This table brings together 13 crystals of three elements and reports their band gaps, which we compute with revPBE+D3(BJ) in Quantum ESPRESSO. The structures we use had previously been relaxed with a different method, PBEsol. The calculations play no part in the mean atomic mass, which the formula already gives.

```
crystal,band gap (eV),mean atomic mass (u)
AuBiS2 (Amm2),0.0,117.5
In2AsP (Pmn2_1),0.2,83.9
Ba2ZnO3 (C2/c),3.1,64.7
In4N3Cl3 (Cm),0.2,60.8
Al2GaAs3 (Imm2),1.5,58.1
Ca3SbN (Pm-3m),0.4,51.2
Al2AsP (Pmn2_1),1.7,40.0
Ge2N2O (Cmc2_1),3.0,37.9
K10N3Cl (P-6m2),0.0,33.5
LiSbF6 (R-3),5.1,30.3
Si2GeN4 (P2_1/m),3.8,26.4
BAsO4 (I-4),4.7,25.0
Li2HCl (R-3m),4.2,12.6
```

A mean band gap of 3.6 eV characterizes the 3 crystals that contain oxygen, while the remaining crystals average 1.7 eV. Crystals with a higher mean atomic mass tend to have a smaller band gap. One exception involves Ba2ZnO3 and K10N3Cl. Although Ba2ZnO3 has the higher mean atomic mass, with 64.7 u against 33.5 u, its band gap of 3.1 eV is larger than that of K10N3Cl, 0.0 eV.